**Band gaps of crystals of three elements**

This table reports calculated band gaps for 8 crystals of three elements. The calculations were made with r2SCAN+D3(BJ) in VASP 6.6.1. The crystal structures were relaxed beforehand with a different method, PBE+D3(BJ). The mean atomic mass in the table is not a result of the calculations but follows from the chemical formula.

| crystal | mean atomic mass (u) | band gap (eV) |
|---|---|---|
| In2PI (P3m1) | 97 | 0.0 |
| Al3B5As8 (P3m1) | 46 | 0.0 |
| B2SbN (Amm2) | 39 | 0.0 |
| GeSeS (P2_1/m) | 61 | 0.0 |
| Sb4Te3S3 (Cm) | 97 | 0.2 |
| GeSnS4 (P2/m) | 53 | 1.1 |
| AlGa5N6 (P-6m2) | 38 | 1.8 |
| SrPbF4 (P4/nmm) | 62 | 4.7 |

Although the mean atomic mass is almost equal for GeSeS (61 u) and SrPbF4 (62 u), the band gap is 0.0 eV for GeSeS and 4.7 eV for SrPbF4. I find no clear connection between the mean atomic mass and the band gap of these crystals.